### Young's modulus, minimum optical phonon frequency, maximum zone-centre phonon frequency without LO shift and volume per atom for crystals of space group Pmc2_1

Calculated values (SevenNet-0, SevenNet 0.13.0) of the Young's modulus, minimum optical phonon frequency, maximum zone-centre phonon frequency without LO shift and volume per atom are tabulated for 11 crystals of space group Pmc2_1.

| crystal | Young's modulus (GPa) | min. optical phonon at Γ (cm⁻¹) | max. phonon at Γ, no LO shift (cm⁻¹) | volume per atom (Å³) |
|---|---|---|---|---|
| Cu2BrCl | 31.9 | 37.28 | 238.77 | 21.391 |
| YHfCoNi | 58.2 | 71.72 | 206.98 | 17.906 |
| YTiCoNi | 56.9 | 52.31 | 235.83 | 16.824 |
| PtRuSiGe | 73.1 | 42.61 | 328.15 | 15.449 |
| NbWSi2 | 139.8 | 76.43 | 372.90 | 15.036 |
| NiPdSiGe | 89.5 | 75.33 | 316.23 | 14.262 |
| CoPtSiGe | 109.8 | 64.47 | 359.34 | 14.172 |
| VNiRu2Si2 | 121.0 | 42.74 | 348.50 | 12.756 |
| CoNiSiGe | 115.6 | 108.33 | 341.42 | 12.658 |
| Co4Si3Ge | 167.7 | 74.66 | 385.26 | 12.082 |
| WSiC2 | 194.1 | 89.05 | 741.22 | 10.925 |

Of all entries, the Young's modulus is highest for WSiC2, at 194.1 GPa, and lowest for Cu2BrCl, at 31.9 GPa. A tendency is seen for the Young's modulus to be higher in crystals whose maximum zone-centre phonon frequency without LO shift is higher.

Cu2BrCl and YHfCoNi run against this. Cu2BrCl has the higher maximum zone-centre phonon frequency without LO shift (238.77 cm⁻¹ against 206.98 cm⁻¹), but its Young's modulus, 31.9 GPa, is lower than the 58.2 GPa of YHfCoNi. Averaged over the 8 crystals that contain silicon, the Young's modulus is 126.3 GPa. Over the remaining crystals it is 49.0 GPa.

It is not shown by these calculations that all of the crystals can be made. Some exist only on paper.